### Effective hole mass and band gap across crystals that contain silicon

The table lists the effective hole mass and band gap of 12 crystals that contain silicon, calculated with PBE in VASP. The structures come from a prior relaxation with r2SCAN.

```
crystal,structure,hole mass (mₑ),band gap (eV)
Si5Sn,Imm2,0.19,0.321
Si5Ge,Imm2,0.20,0.553
LuInSi2O7,C2,2.93,3.628
Si7SnC8,P3m1,0.62,0.846
Zn2SiSnN4,Pc,0.92,1.588
Si4GeC,C222_1,0.37,0.352
ZnSiN2,R-3m,0.68,2.295
Zn4SiGeSn2N8,P1,0.46,1.276
Zr3SiO8,P4/mmm,1.08,0.616
Si3Ge11,Cm,0.08,0.400
LuYSi2O7,C2,2.51,4.843
LuScSi2O7,C2,2.86,4.672
```

Of all entries, LuInSi2O7 reaches the largest effective hole mass (2.93 mₑ), while Si3Ge11 stays at the smallest (0.08 mₑ). The table shows a tendency for the effective hole mass to increase with the band gap. Compare ZnSiN2 with Zr3SiO8: ZnSiN2 has the larger band gap (2.295 eV versus 0.616 eV) but the smaller effective hole mass (0.68 mₑ versus 1.08 mₑ). LuYSi2O7 and LuInSi2O7 form one more exception. LuYSi2O7 has the larger band gap, 4.843 eV against 3.628 eV, but the effective hole mass of LuYSi2O7, at 2.51 mₑ, is smaller than the 2.93 mₑ we find for LuInSi2O7. Crystals that contain lutetium (3 of them) reach a mean effective hole mass of 2.77 mₑ, against 0.51 mₑ for the rest.